### Table of density, c-axis phonon-limited resistivity at 300 K, electron mean free path at 300 K and electron–phonon coupling constant for crystals that contain niobium

The density, c-axis phonon-limited resistivity at 300 K, electron mean free path at 300 K and electron–phonon coupling constant given here for 6 crystals that contain niobium are calculated values, obtained with r2SCAN in the unnamed plane-wave code.

```
crystal,density (g/cm³),c-axis phonon-limited resistivity at 300 K (μΩ cm),electron mean free path at 300 K (nm),electron–phonon coupling λ
ZrNb3Al2C2 (P3m1),6.1,85,6.2,0.389
ZrTaNb2N4 (P3m1),9.8,104,9.1,0.272
Ta2NbMo3 (P4/mmm),12.4,6,15.1,0.274
NbRe2 (I4/mmm),16.3,18,4.7,0.840
Ta2Nb2CN (P3m1),11.6,16,6.3,0.505
Nb4MoCN4 (P3m1),8.2,852,5.3,0.322
```

A higher density is in general accompanied by a lower c-axis phonon-limited resistivity at 300 K. The tendency is not followed by ZrTaNb2N4 and ZrNb3Al2C2. Although the density of ZrTaNb2N4 is higher (9.8 g/cm³ against 6.1 g/cm³), its c-axis phonon-limited resistivity at 300 K is higher than that of ZrNb3Al2C2 (104 μΩ cm against 85 μΩ cm). Averaged over the 3 crystals that contain carbon, the density is 8.6 g/cm³, compared with 12.8 g/cm³ for the rest of the table.